### Films that contain gallium and their computed surface energy, ionisation energy and band gap

For 14 films that contain gallium I ran PBEsol calculations in GPAW. The table shows the resulting surface energy, ionisation energy and band gap.

| crystal | crystal structure | film | surface energy (J/m²) | ionisation energy (eV) | band gap (eV) |
|---|---|---|---|---|---|
| SrGaSiH(11-20) | P3m1 | 4.2 Å | 0.9 | 3.9 | 0.54 |
| GaInSb2(11-20) | R3m | 8.9 Å | 0.5 | 4.6 | 0.64 |
| AlGa2Sb3(010) | Imm2 | 19.5 Å | 0.5 | 4.6 | 0.49 |
| GaAlSb2(11-20) | R3m | 13.0 Å | 0.6 | 4.7 | 0.54 |
| Ga5SbAs4(010) | Cm | 8.1 Å | 0.6 | 4.9 | 0.85 |
| GaCuTeSe(010) | Cc | 8.2 Å | 0.4 | 5.0 | 1.01 |
| AlGaIn2As4(010) | Cm | 6.2 Å | 0.7 | 5.1 | 0.30 |
| GaInP2(100) | Pmn2_1 | 10.0 Å | 0.8 | 5.2 | 1.05 |
| GaAgTeSe(11-20) | P3m1 | 9.6 Å | -0.1 | 5.3 | 0.79 |
| GaInTe5(100) | I-4 | 11.9 Å | 0.2 | 5.4 | 0.97 |
| GaInAsP(11-20) | P3m1 | 4.1 Å | 0.5 | 5.4 | 1.73 |
| GaCuSe2(110) | I-42d | 3.9 Å | 0.4 | 5.6 | 1.88 |
| GaInS2(100) | Pmn2_1 | 5.7 Å | 0.7 | 5.7 | 0.71 |
| LiGaS2(010) | Pna2_1 | 11.8 Å | 0.5 | 6.4 | 2.90 |

I get the highest ionisation energy for LiGaS2(010), 6.4 eV, and the lowest ionisation energy for SrGaSiH(11-20), 3.9 eV. In general, the ionisation energy and the band gap go up together here. Where the ionisation energy is higher, the band gap tends to be larger too. One case that doesn't fit is GaInS2(100) compared with GaInP2(100). The ionisation energy of GaInS2(100) is 5.7 eV and that of GaInP2(100) is 5.2 eV, but the band gap of GaInS2(100) (0.71 eV) is smaller than the 1.05 eV of GaInP2(100). A further case is AlGaIn2As4(010) against GaInSb2(11-20). Although AlGaIn2As4(010) has the higher ionisation energy (5.1 eV vs. 4.6 eV), the band gap of AlGaIn2As4(010) is smaller than that of GaInSb2(11-20), 0.30 eV vs. 0.64 eV. The mean ionisation energy is 4.7 eV among the 4 crystals that contain antimony, against 5.3 eV among those that don't.